# Computed electron affinity and ionisation energy across single layers

For 11 single layers, the electron affinity and ionisation energy were calculated with r2SCAN, using VASP 6.6.1, and the results are collected in the table. Before these calculations, the crystal structures had been relaxed with PBE.

```
crystal       electron affinity (eV)  ionisation energy (eV)
GeSnBi4Te8                      4.28                     5.2
BiAsTe2Se                       4.45                     5.2
BiSbTe2Se                       4.46                     5.4
ScSbTe3                         4.83                     5.4
ZrTiSe4                         5.48                     5.6
TlI                             2.41                     5.6
HfTiSe3S                        5.44                     5.7
Bi4Te3S3                        5.04                     5.8
InGeBiSe4                       4.97                     5.9
Ga3In3Te2Se4                    4.18                     5.9
Al2GaSe2S                       3.75                     6.2
```

In the electron affinity column, the top value is found for ZrTiSe4 and the bottom value for TlI, 5.48 eV and 2.41 eV respectively. In these data the ionisation energy does not follow the electron affinity in any evident way.